The table below gives calculated formation energy, density of states near the Fermi level and density for 13 crystals that contain copper, obtained with PBE as implemented in CP2K. Densities obtained with PBE are usually slightly too low, because the volumes it gives are slightly larger than measured.

```
crystal            formation energy (eV/atom)  DOS within 0.2 eV of the Fermi level (states/eV per atom)  density (g/cm³)
ScCu2PS2 (I4/mmm)                     −0.5546                                                        0.8            3.945
CuW (R-3m)                             0.4271                                                        0.6           14.223
CuW (Pmma)                             0.3869                                                        0.6           14.534
LaCu2Si (R-3m)                        −0.3708                                                        0.6            6.420
GaCuBiI (P6_3mc)                       0.1678                                                        0.5            6.113
TaCuW2 (P4mm)                          0.1616                                                        0.4           16.290
Al3CoCu (I4mm)                        −0.2741                                                        0.4            5.085
Al3NiCu (I4mm)                        −0.2914                                                        0.4            4.949
Cu2Ru2SbAs (P4mm)                      0.0158                                                        0.4            8.711
CrCu2SnS4 (I-42m)                     −0.3946                                                        0.4            4.214
Al4CuIr (Cmmm)                        −0.3330                                                        0.4            5.957
Cu3AuGe4 (P2/m)                        0.0545                                                        0.3            8.196
Cu4Au (R-3m)                           0.0532                                                        0.3           11.026
```

At 16.290 g/cm³, the density of TaCuW2 is the highest in the table, whereas that of ScCu2PS2, at 3.945 g/cm³, is the lowest. In most cases, the entries with a higher formation energy are also those with a higher density. GaCuBiI and Cu2Ru2SbAs go against this tendency. The formation energy of GaCuBiI is higher (0.1678 eV/atom compared with 0.0158 eV/atom), but its density, at 6.113 g/cm³, is lower than the 8.711 g/cm³ of Cu2Ru2SbAs.